The table below lists the formation energy and mean nearest-neighbour distance of 18 crystals of space group R-3m that contain ruthenium, which I calculated with PBE in VASP 6.6.1.

```json
[
  {"crystal": "Al4NiPtRu2", "formation energy (eV/atom)": -0.7751, "mean nearest-neighbour distance (Å)": 2.54},
  {"crystal": "Co3RuSi8", "formation energy (eV/atom)": -0.4167, "mean nearest-neighbour distance (Å)": 2.31},
  {"crystal": "Nb2Ru3N5", "formation energy (eV/atom)": 0.0430, "mean nearest-neighbour distance (Å)": 2.16},
  {"crystal": "CoRu", "formation energy (eV/atom)": 0.1917, "mean nearest-neighbour distance (Å)": 2.58},
  {"crystal": "TiCo2RuSi4", "formation energy (eV/atom)": -0.4896, "mean nearest-neighbour distance (Å)": 2.39},
  {"crystal": "Al4NiIrRu2", "formation energy (eV/atom)": -0.7823, "mean nearest-neighbour distance (Å)": 2.54},
  {"crystal": "Al4Ni2PtRu", "formation energy (eV/atom)": -0.7373, "mean nearest-neighbour distance (Å)": 2.54},
  {"crystal": "ZrRuN2", "formation energy (eV/atom)": -0.7255, "mean nearest-neighbour distance (Å)": 2.20},
  {"crystal": "TaRu3", "formation energy (eV/atom)": -0.1833, "mean nearest-neighbour distance (Å)": 2.70},
  {"crystal": "Nb3Ru2N5", "formation energy (eV/atom)": -0.3665, "mean nearest-neighbour distance (Å)": 2.15},
  {"crystal": "La2Al3Ru", "formation energy (eV/atom)": -0.4686, "mean nearest-neighbour distance (Å)": 2.96},
  {"crystal": "Li3Ni3RuO8", "formation energy (eV/atom)": -1.1872, "mean nearest-neighbour distance (Å)": 1.98},
  {"crystal": "Nb2Ru3", "formation energy (eV/atom)": 0.1028, "mean nearest-neighbour distance (Å)": 2.75},
  {"crystal": "CoPtRu2Si8", "formation energy (eV/atom)": -0.3614, "mean nearest-neighbour distance (Å)": 2.39},
  {"crystal": "CoRu3Si8", "formation energy (eV/atom)": -0.3169, "mean nearest-neighbour distance (Å)": 2.39},
  {"crystal": "Ni3RuSi8", "formation energy (eV/atom)": -0.3473, "mean nearest-neighbour distance (Å)": 2.36},
  {"crystal": "CoNiRu2Si8", "formation energy (eV/atom)": -0.3417, "mean nearest-neighbour distance (Å)": 2.34},
  {"crystal": "CoNi2RuSi8", "formation energy (eV/atom)": -0.3838, "mean nearest-neighbour distance (Å)": 2.35}
]
```

I could not see any clear link between the mean nearest-neighbour distance and the formation energy in these results. I split the table into the 3 crystals that contain niobium and the remainder. The mean formation energy was −0.0736 eV/atom for the first group and −0.4883 eV/atom for the second. The formation energy ranged from −1.1872 eV/atom for Li3Ni3RuO8 up to 0.1917 eV/atom for CoRu.